Single layers compared by net spin moment per atom and work function

For 18 single layers, the table gives the net spin moment per atom and work function as calculated with PBE+D3(BJ) in GPAW 26.7.0.

| crystal | net moment per atom (μB) | work function (eV) |
|---|---|---|
| Ce2TeI2 | 0.446 | 3.76 |
| Ca2FeClO3 | 0.599 | 4.67 |
| VRhGe2Te6 | 0.209 | 4.79 |
| HfVTe4 | 0.252 | 4.81 |
| ZrHfVTe6 | 0.188 | 4.87 |
| NbVSe4 | 0.201 | 4.96 |
| VSe2 | 0.194 | 4.96 |
| VPt2Se6 | 0.116 | 5.17 |
| Ni3CuI8 | 0.487 | 5.25 |
| VPt3Se8 | 0.084 | 5.26 |
| Ni2CuI6 | 0.388 | 5.27 |
| VSbSe4 | 0.124 | 5.34 |
| VAlSe4 | 0.022 | 5.53 |
| VInSe4 | 0.076 | 5.62 |
| NbCrS4 | 0.164 | 5.94 |
| CrNiO4 | 0.333 | 7.24 |
| FeCoO4 | 0.500 | 7.47 |
| CoO2 | 0.333 | 7.64 |

We find the largest work function for CoO2, at 7.64 eV, and the smallest work function for Ce2TeI2, at 3.76 eV. Here the net spin moment per atom gives no clear guide to the work function. The mean work function comes to 6.75 eV for the 4 crystals that contain oxygen, against 5.11 eV for the rest.